I ran PET-OMat-S calculations in UPET 0.3.1 on 9 crystals of space group F-43m to get their elastic constant C44, elastic constant C11 and density. The table gives the results. The mean atomic mass is determined by the formula and is not a computed result.

| crystal | C44 (GPa) | mean atomic mass (u) | C11 (GPa) | density (g/cm³) |
|---|---|---|---|---|
| CdAu2Sn | 2 | 156.26 | 61.8 | 12.24 |
| LaLuFe4 | 38 | 89.54 | 114.7 | 9.05 |
| InNiCu2 | 65 | 75.15 | 126.1 | 9.06 |
| HfSiO4 | 28 | 45.10 | 127.0 | 3.21 |
| CrFeCoAg | 30 | 68.66 | 137.5 | 8.15 |
| CoNi2Ru | 128 | 69.35 | 137.8 | 9.71 |
| AlCoAgPt | 50 | 97.22 | 153.2 | 11.16 |
| AlCoNiCu | 125 | 52.04 | 157.1 | 7.44 |
| ScZrPd4 | 82 | 93.64 | 199.8 | 8.89 |

As a rule, a higher elastic constant C11 goes with a higher elastic constant C44 in this table. HfSiO4 does not fit this: its elastic constant C11 is higher than that of LaLuFe4 (127.0 GPa against 114.7 GPa), yet its elastic constant C44 is lower (28 GPa against 38 GPa).

I see the same kind of exception for CrFeCoAg and InNiCu2. With 137.5 GPa, CrFeCoAg has a higher elastic constant C11 than InNiCu2 with 126.1 GPa, but its elastic constant C44 of 30 GPa is lower than the 65 GPa of InNiCu2. The highest elastic constant C44 here belongs to CoNi2Ru, at 128 GPa. At the other end is CdAu2Sn, with 2 GPa.